### Calculated minimum optical phonon frequency and volume per atom across crystals that contain selenium

The table below lists the minimum optical phonon frequency and volume per atom of 14 crystals that contain selenium, all calculated with MACE-MPA-0 in MACE 0.3.16.

\begin{tabular}{lrrr}
\hline
crystal & structure & min. optical phonon at Γ (cm⁻¹) & volume per atom (Å³) \\
\hline
Ba4BiPSe & I4mm & -62.33 & 44.62 \\
MnCd5Te4Se2 & Cm & 32.75 & 33.77 \\
GaTlTeSe & Fmmm & -27.17 & 30.70 \\
MgCdHg8Se10 & P3m1 & 11.17 & 30.59 \\
Hg2SeS & P-4m2 & 16.94 & 29.08 \\
BaTiSe3 & Amm2 & 33.67 & 26.60 \\
YInGeSe4 & I-4m2 & -87.09 & 25.94 \\
Mg6Te5Se & Cmmm & -91.30 & 25.87 \\
SiGeSn2Se8 & Imm2 & -114.47 & 25.87 \\
KLiNb2Se6 & R32 & -74.31 & 25.09 \\
AlAuTeSe & P4/nmm & 18.90 & 23.66 \\
GaTlSeO & Pmm2 & 36.03 & 23.24 \\
ScAgSe2 & I4\_1/amd & -32.14 & 22.78 \\
Cu4As2Se & P-6m2 & -63.88 & 19.25 \\
\hline
\end{tabular}

The highest minimum optical phonon frequency belongs to GaTlSeO (36.03 cm⁻¹) and the lowest to SiGeSn2Se8 (-114.47 cm⁻¹). The volumes per atom scatter without a clear trend when we order the crystals by minimum optical phonon frequency.

A minus sign in front of a phonon frequency marks it as imaginary. Whenever such a value appears, the structure is not stable in the form given here. Calculations like these say nothing about whether each crystal can be made, and some of the crystals are purely theoretical.